Computed minimum direct gap, ionisation energy and electron affinity of films with (100) faces

Here are 7 films with (100) faces with their minimum direct gap, ionisation energy and electron affinity. None of these numbers were measured. They come from PBEsol calculations run in VASP.

```
crystal            crystal structure                     film  minimum direct gap (eV)  ionisation energy (eV)  electron affinity (eV)
Bi2SO2(100)                     Pnnm                    5.7 Å                     1.39                    5.25                   4.132
AlGa2As3(100)                   Imm2                   10.1 Å                     1.21                    5.07                   4.386
La3Ga3Se2O7(100)                   –   8 Å, Se at the surface                     1.12                    5.88                   4.757
Mg9Zn4Sn2O15(100)                  –  13 Å, Sn at the surface                     1.02                    4.98                   4.301
GePbSeS(100)                  Pmn2_1                   10.2 Å                     0.73                    4.45                   3.951
ZnHg2Te2Se(100)                 Imm2                    8.8 Å                     0.68                    5.04                   4.356
TiWO4(100)                      Imm2                    8.0 Å                     0.37                    3.56                   3.348
```

Sort the crystals by ionisation energy, and the minimum direct gap mostly climbs along with it. La3Ga3Se2O7(100) and Bi2SO2(100) go against the trend. The ionisation energy is 5.88 eV for La3Ga3Se2O7(100) and 5.25 eV for Bi2SO2(100). But the minimum direct gap is 1.12 eV for La3Ga3Se2O7(100) and 1.39 eV for Bi2SO2(100), so it is smaller for La3Ga3Se2O7(100). At the top for minimum direct gap stands Bi2SO2(100), with 1.39 eV. At the bottom stands TiWO4(100), with 0.37 eV. Similar ionisation energy does not mean similar minimum direct gap. AlGa2As3(100) and ZnHg2Te2Se(100) show this, with an ionisation energy of 5.07 eV and 5.04 eV but a minimum direct gap of 1.21 eV and 0.68 eV.